# Formation energy, net spin moment per atom and volume per atom of selected crystals that contain antimony

The table below lists formation energy, net spin moment per atom and volume per atom for 6 crystals that contain antimony, calculated with PBEsol in VASP.

```
crystal,structure,formation energy (eV/atom),net moment per atom (μB),volume per atom (Å³)
EuGeSb2,P3m1,-0.036,1.92,32.4
MnSb4,C2/m,0.064,0.43,25.9
VSbTe2Se2,P2/m,-0.292,0.00,25.6
BaMnSbP,I4/mmm,-0.688,0.00,24.9
CrSb,NiAs type,0.146,1.31,19.3
FeSbO4,I-4m2,-1.387,0.00,12.4
```

There is a positive tendency between formation energy and net spin moment per atom. Where the formation energy is higher, the net spin moment per atom is mostly larger too. MnSb4 and EuGeSb2 do not fit the tendency. The formation energy of MnSb4 is higher (0.064 eV/atom against -0.036 eV/atom), while its net spin moment per atom is smaller (0.43 μB against 1.92 μB). The formation energy of CrSb is the highest in the set (0.146 eV/atom), and that of FeSbO4 is the lowest (-1.387 eV/atom).